We calculated the density, mean nearest-neighbour distance and formation energy of 13 crystals of three elements with PBEsol. The calculations were run in VASP. The results are in the table.

\begin{tabular}{lrrrr}
\hline
crystal & structure & density (g/cm³) & mean nearest-neighbour distance (Å) & formation energy (eV/atom) \\
\hline
HfTiO4 & Pmc2\_1 & 4.4 & 1.891 & -3.2734 \\
GaBO3 & R-3c & 5.0 & 1.505 & -2.2287 \\
ZrHfN2 & P4mm & 10.7 & 2.247 & -1.9745 \\
Sc5Al3N8 & R-3m & 4.3 & 2.144 & -1.7618 \\
GdYN2 & P-6m2 & 6.6 & 2.317 & -1.6980 \\
BaPbO2 & R-3m & 6.5 & 2.305 & -1.4838 \\
TiPN3 & Amm2 & 3.2 & 1.699 & -0.9524 \\
CdNi2O4 & I4\_1/amd & 6.5 & 1.966 & -0.9066 \\
Zn3HgS4 & P3m1 & 5.3 & 2.344 & -0.6252 \\
CdHg2Se3 & Cm & 7.2 & 2.649 & -0.3163 \\
Ni3AuSn4 & Pmma & 9.7 & 2.572 & -0.2726 \\
Cu2AgIr & C2/m & 13.0 & 2.610 & 0.2369 \\
Mn5CdTe & P4/mmm & 7.8 & 2.679 & 0.3793 \\
\hline
\end{tabular}

Cu2AgIr has the highest density in the table, at 13.0 g/cm³. TiPN3 has the lowest density, at 3.2 g/cm³. The density and the mean nearest-neighbour distance tend to rise together. A crystal with a higher density usually has a larger mean nearest-neighbour distance too. ZrHfN2 does not fit the trend when compared with Zn3HgS4. It has the higher density of the two (10.7 g/cm³ and 5.3 g/cm³). However, its mean nearest-neighbour distance is smaller (2.247 Å and 2.344 Å).